### The Young's modulus, bulk modulus and elastic constant C33 of crystals of three elements

We calculated the Young's modulus, bulk modulus and elastic constant C33 of 11 crystals of three elements using MACE-MPA-0 as implemented in MACE 0.3.16. The table below collects the values.

```
crystal    structure  Young's modulus (GPa)  bulk modulus (GPa)  C33 (GPa)
MgZnS2         P-4m2                  64.80                  64       84.3
GaAlSb2        P-4m2                  66.25                  52       72.7
YZr2Ti          P3m1                  70.82                  69      116.3
Li2ZnSi3        P3m1                  75.09                  69      114.2
SmZnSi        P4/nmm                 112.85                  75      139.7
Ni2Pd2Pt3        R3m                 174.75                 206      317.7
MnFe3N        P4/mmm                 258.13                 194      353.4
GaFe3Co4      P4/mmm                 270.33                 205      285.4
ReMoB2        I4_1md                 418.04                 385      436.5
CrMoB2         I-4m2                 469.80                 311      527.7
CrMoC2         P-3m1                 503.41                 401      739.9
```

Broadly, the crystals with the higher elastic constants C33 were also those with the higher Young's moduli. One exception was MgZnS2 compared with GaAlSb2. Its elastic constant C33 was higher, at 84.3 GPa versus 72.7 GPa, but its Young's modulus, at 64.80 GPa, was lower than the 66.25 GPa of GaAlSb2.

For the 3 crystals that contain molybdenum, the average Young's modulus was 463.75 GPa. The remaining crystals averaged 136.63 GPa. No crystal in the table exceeded the Young's modulus of CrMoC2, which came to 503.41 GPa, and none fell below the 64.80 GPa of MgZnS2.